## Volume per atom and band gap of crystals of space group R3m

We calculated the volume per atom and band gap of 10 crystals of space group R3m with HSE06+D3, using VASP 6.6.1. The table collects the results. The mean atomic mass is not a calculated result. It follows from the formula.

| crystal | volume per atom (Å³) | mean atomic mass (u) | band gap (eV) |
|---|---|---|---|
| MoH3F3 | 8.3 | 22 | 4.1 |
| CuCN | 18.4 | 30 | 4.2 |
| AgCN | 20.2 | 45 | 4.7 |
| MoS2 | 17.6 | 53 | 1.6 |
| AuCN | 20.7 | 74 | 4.4 |
| In8SeS7 | 27.5 | 76 | 1.7 |
| Mo4Se7S | 19.9 | 81 | 1.5 |
| WS2 | 18.0 | 83 | 1.7 |
| InSe | 30.1 | 97 | 1.2 |
| Bi2Te3 | 35.1 | 160 | 0.7 |

Crystals with a higher mean atomic mass mostly have a smaller band gap. AgCN and MoH3F3 go against this. AgCN has the higher mean atomic mass, 45 u to 22 u, while its band gap of 4.7 eV is larger than the 4.1 eV of MoH3F3. The band gap does not change monotonically down the group: CuCN 4.2 eV, AgCN 4.7 eV, AuCN 4.4 eV.